# Surface energy and ionisation energy for a set of films with (001) faces that contain oxygen

Calculated surface energy and ionisation energy are given for 14 films with (001) faces that contain oxygen, using PBEsol as implemented in VASP.

| crystal | crystal structure | film | surface energy (J/m²) | ionisation energy (eV) |
|---|---|---|---|---|
| BaO2(001) | I4/mmm | 10.3 Å | 0.289 | 4.4 |
| TeO2(001) | P4_12_12 | 9.3 Å | 0.633 | 5.3 |
| HfPbO3(001) | Pnma | 8.7 Å | 1.222 | 5.4 |
| MnO2(001) | rutile | 5.7 Å | 1.696 | 5.6 |
| MgSiO3(001) | C2/c | 4.9 Å | 1.097 | 5.8 |
| MgTi2O5(001) | Cmcm | 5.0 Å | 1.363 | 6.0 |
| ZrTiO4(001) | P2/c | 7.6 Å | 1.092 | 6.2 |
| TiO2(001) | I4_1/amd | 7.2 Å | 1.186 | 6.3 |
| Al2O3(001) | C2/m | 16.4 Å | 1.668 | 6.6 |
| SiO2(001) | C2/c | 13.7 Å | 2.197 | 6.8 |
| SnO2(001) | P4_2/mnm | 6.4 Å | 1.840 | 6.9 |
| Ti2GeO6(001) | C2 | 5.9 Å | 1.564 | 7.0 |
| BeO(001) | P4_2/mnm | 9.4 Å | 1.914 | 7.0 |
| HfO2(001) | P2_1/c | 5.2 Å | 1.458 | 7.2 |

Among all entries, SiO2(001) has the highest surface energy at 2.197 J/m², while BaO2(001) has the lowest at 0.289 J/m². Crystals with a higher ionisation energy tend to have a higher surface energy as well. This does not hold for TiO2(001) and MnO2(001): TiO2(001) has the higher ionisation energy (6.3 eV against 5.6 eV), but its surface energy is lower (1.186 J/m² against 1.696 J/m²).